**Crystals of space group P-1: density, volume per atom and band gap**

Calculations with LDA in VASP 6.6.1 provided the density, volume per atom and band gap of 12 crystals of space group P-1, which are summarized in the table below.

| crystal | density (g/cm³) | volume per atom (Å³) | band gap (eV) |
|---|---|---|---|
| AgSnF6 | 5.293 | 13.36 | 0.000 |
| Al5Cu2 | 4.337 | 14.33 | 0.000 |
| WSe3 | 7.933 | 22.02 | 0.000 |
| Si5Pb | 4.323 | 22.26 | 0.000 |
| Sn3Se2S4 | 5.191 | 22.83 | 0.704 |
| RuP4 | 4.925 | 15.17 | 1.062 |
| VCdAsO6 | 5.464 | 11.29 | 1.288 |
| ZrHfSiGeO8 | 6.637 | 10.39 | 1.440 |
| HfGe2SnO8 | 7.476 | 10.56 | 2.208 |
| CsZnBAs2O8 | 4.268 | 14.57 | 3.582 |
| Sc2TaNbO8 | 6.028 | 11.29 | 3.710 |
| KLi4NbO5 | 3.511 | 10.31 | 4.060 |

Averaged over the 6 crystals that contain oxygen, the band gap is 2.715 eV. For the remaining crystals the average is 0.294 eV. The band gap and the volume per atom tend to move in opposite directions: a larger band gap usually comes with a smaller volume per atom. An exception is found in RuP4 and AgSnF6. The band gap is 1.062 eV for RuP4 and 0.000 eV for AgSnF6, so RuP4 has the larger band gap, while its volume per atom, 15.17 Å³, is larger than that of AgSnF6, 13.36 Å³. The same kind of deviation is seen between CsZnBAs2O8 and VCdAsO6. The band gap of CsZnBAs2O8 is larger than that of VCdAsO6 (3.582 eV and 1.288 eV), and yet the volume per atom of CsZnBAs2O8 is larger, at 14.57 Å³ against 11.29 Å³.